## A table of band gap and volume per atom for crystals of space group R-3m that contain fluorine

Consider the 7 crystals of space group R-3m that contain fluorine in the table below, whose band gap and volume per atom have been obtained from PBE calculations run in CP2K.

```
crystal  band gap (eV)  volume per atom (Å³)
LiScF4           5.893                11.535
ScCuF4           0.671                12.344
KYF4             7.124                16.547
NaYF4            6.754                14.486
BaZnF4           3.567                15.735
BaHgF4           2.158                17.784
LiYF4            6.811                13.256
```

- The band gap is largest for KYF4, at 7.124 eV, and smallest for ScCuF4, at 0.671 eV.
- If we compare the band gap with the volume per atom, no clear pattern emerges from these crystals.
- For the 3 crystals that contain yttrium, the band gap averages 6.896 eV, whereas the remaining crystals have a mean of 3.072 eV.

It is usual for band gaps calculated with PBE to fall below the measured values.